Computed with PET-OMat-S (UPET): distance to the site's neighbours and change in volume per atom for 12 point defects in crystals that contain oxygen.

```
crystal,crystal structure,defect,mean distance to neighbours (Å),change in volume (%)
Ta2O5,Cmmm,12.5% Sn,2.0704,1.0
NaScO2,R-3m,"7.69% Hf, +4.5% biaxial strain in the (0001) plane",2.1340,0.5
Mg2ScGa3O8,Cm,"Pb-doped, cell of 28 atoms",2.2031,6.2
GeO2,P4_12_12,"Ni-doped, cell of 24 atoms",1.8143,0.5
LaAlO3,R-3c,8.33% N,1.9526,0.9
LaCuSO,P4/nmm,"Te-doped, cell of 32 atoms",2.6789,2.7
Cd2SiGeO6,R3,"Sb-doped, cell of 40 atoms",2.0220,3.7
CoNiO2,R-3m,"Fe-doped, cell of 28 atoms",2.1704,0.9
Si2GeSnO8,Immm,"Ta-doped, cell of 48 atoms",1.9766,-0.3
LiNbO3,R3c,"P-doped, cell of 40 atoms",2.4781,4.1
SrHfO3,Pnma,8.33% P,2.5513,8.4
Na2CoSnO4,C2/m,"Sb-doped, cell of 32 atoms",2.3144,4.8
```

The distance to the site's neighbours and the change in volume per atom tend to move together: larger distance to the site's neighbours, larger change in volume per atom. An exception: Te-doped LaCuSO has a larger distance to the site's neighbours than Pb-doped Mg2ScGa3O8 (2.6789 Å, 2.2031 Å), and still its change in volume per atom is smaller (2.7 %, 6.2 %). Sb-doped Cd2SiGeO6 and Fe-doped CoNiO2 go against the trend too. The distance to the site's neighbours is larger for Fe-doped CoNiO2 (2.1704 Å against 2.0220 Å), but the change in volume per atom of Fe-doped CoNiO2 is smaller (0.9 % against 3.7 %). With almost equal distance to the site's neighbours (2.2031 Å and 2.1704 Å), Pb-doped Mg2ScGa3O8 and Fe-doped CoNiO2 still differ clearly in change in volume per atom (6.2 % and 0.9 %). SrHfO3 with 8.33% P has the largest change in volume per atom (8.4 %), Ta-doped Si2GeSnO8 the smallest (-0.3 %).